I calculated the minimum optical phonon frequency, formation energy and maximum zone-centre phonon frequency without LO shift of 14 crystals that contain aluminium with MACE-MPA-0 in MACE. The results are in the table.

| crystal | structure | min. optical phonon at Γ (cm⁻¹) | formation energy (eV/atom) | max. phonon at Γ, no LO shift (cm⁻¹) |
|---|---|---|---|---|
| Al2SnPbO6 | I-42m | -239.9 | -2.101 | 682.6 |
| Li4AlCu2Ag | R-3m | 59.5 | -0.084 | 403.0 |
| AlPtW6 | Pm-3 | 77.0 | -0.047 | 320.1 |
| Al2CoPt | Imm2 | 76.2 | -0.758 | 331.9 |
| LaAl7Au3 | R-3c | 76.8 | -0.520 | 326.8 |
| AlGa2Sb2As | P3m1 | 39.9 | -0.228 | 296.4 |
| La2YAlO6 | P-6m2 | -187.1 | -3.438 | 835.7 |
| LaTiAl2O6 | P-3m1 | 91.2 | -3.021 | 660.5 |
| Al3Ru2 | P-3m1 | 111.9 | -0.442 | 341.6 |
| NbAlPb2O6 | Amm2 | 38.5 | -2.237 | 648.9 |
| Al2Ga3Bi2P3 | R3m | 30.3 | -0.162 | 417.1 |
| Lu2AlGaS5O | Cm | -225.4 | -1.597 | 520.9 |
| Al2NiPtRu | I4mm | 111.0 | -0.369 | 333.4 |
| LaMgAlO4 | I4mm | -263.4 | -2.574 | 809.1 |

In most cases, the crystal with the higher maximum zone-centre phonon frequency without LO shift has the lower formation energy. Compare Li4AlCu2Ag with LaAl7Au3: maximum zone-centre phonon frequency without LO shift 403.0 cm⁻¹ against 326.8 cm⁻¹, formation energy -0.084 eV/atom against -0.520 eV/atom. The maximum zone-centre phonon frequency without LO shift of Li4AlCu2Ag is higher, and still its formation energy is higher. AlPtW6 has the highest formation energy in the table (-0.047 eV/atom). The lowest formation energy belongs to La2YAlO6 (-3.438 eV/atom). Split the table by whether the crystals contain oxygen: the 6 that do average -2.495 eV/atom in formation energy, the others -0.326 eV/atom.

In the phonon table, negative frequencies stand for imaginary ones. Where one appears, the structure is not stable in this form. These results say nothing about whether every crystal here can be made, and some exist only on paper.